All 11 films with (11-20) faces in the table were run with HSEsol in VASP 6.6.1, and the columns give electron affinity, minimum direct gap and ionisation energy. For the structures themselves, a prior relaxation with r2SCAN was used.

| crystal | crystal structure | film | electron affinity (eV) | minimum direct gap (eV) | ionisation energy (eV) |
|---|---|---|---|---|---|
| RbSbF6(11-20) | R-3 | 11.6 Å | 3.885 | 7.599 | 11.5 |
| ScInO3(11-20) | R3c | 10.8 Å | 4.198 | 3.407 | 7.6 |
| MgZn4S5(11-20) | R3m | 7.8 Å | 3.101 | 3.797 | 6.9 |
| Y2ScAlO6(11-20) | P-6m2 | 7.1 Å | 1.541 | 4.615 | 6.2 |
| Al3AsPN(11-20) | P3m1 | 3.7 Å | 3.637 | 2.433 | 6.1 |
| MgCdSe2(11-20) | R-3m | 3.9 Å | 3.867 | 2.112 | 6.0 |
| HgCdTe2(11-20) | P3m1 | 9.2 Å | 4.002 | 1.766 | 5.8 |
| AlGeP(11-20) | P3m1 | 7.8 Å | 4.443 | 1.122 | 5.5 |
| GeSnTeSe(11-20) | R3m | 4.2 Å | 3.793 | 1.823 | 5.2 |
| Si5Sn(11-20) | P3m1 | 7.9 Å, H-capped | 3.371 | 1.745 | 5.1 |
| Si2Ge2SnC(11-20) | P3m1 | 7.6 Å | 4.569 | 0.490 | 5.0 |

In general, a higher ionisation energy comes with a larger minimum direct gap in this table. Against the tendency, ScInO3(11-20) and Y2ScAlO6(11-20) stand the other way round in minimum direct gap: ScInO3(11-20) has the higher ionisation energy (7.6 eV vs. 6.2 eV), but a minimum direct gap of 3.407 eV, which is smaller than 4.615 eV. For the 3 entries that contain germanium, the mean minimum direct gap comes to 1.145 eV. The remaining crystals average 3.434 eV.